**Minimum direct gap, isotopically pure lattice thermal conductivity at 300 K and mean nearest-neighbour distance across crystals that contain antimony**

We calculate the minimum direct gap, isotopically pure lattice thermal conductivity at 300 K and mean nearest-neighbour distance of 8 crystals that contain antimony with PBEsol, using Quantum ESPRESSO, and collect the results in the table below.

| crystal | structure | minimum direct gap (eV) | lattice thermal conductivity at 300 K, single isotopes (W/(m K)) | mean nearest-neighbour distance (Å) |
|---|---|---|---|---|
| Sr3SbN | Pm-3m | 0.19 | 3 | 2.78 |
| Ca3SbN | Pm-3m | 0.33 | 6 | 2.60 |
| Al2SbP | P-4m2 | 0.55 | 34 | 2.47 |
| Al3Sb2P | I-4m2 | 0.79 | 23 | 2.54 |
| LiZnSb | half-Heusler | 0.80 | 5 | 2.72 |
| ScPtSb | half-Heusler | 0.89 | 13 | 2.73 |
| ScPdSb | half-Heusler | 1.20 | 15 | 2.72 |
| BSb | zinc blende | 2.73 | 635 | 2.26 |

- The isotopically pure lattice thermal conductivity at 300 K mostly decreases as the mean nearest-neighbour distance increases: a larger mean nearest-neighbour distance usually comes with a lower isotopically pure lattice thermal conductivity at 300 K.
- Compared with LiZnSb, ScPtSb has a larger mean nearest-neighbour distance (2.73 Å against 2.72 Å) but a higher isotopically pure lattice thermal conductivity at 300 K (13 W/(m K) against 5 W/(m K)), contrary to the trend.
- With 635 W/(m K), BSb tops the table in isotopically pure lattice thermal conductivity at 300 K, and Sr3SbN comes last with 3 W/(m K).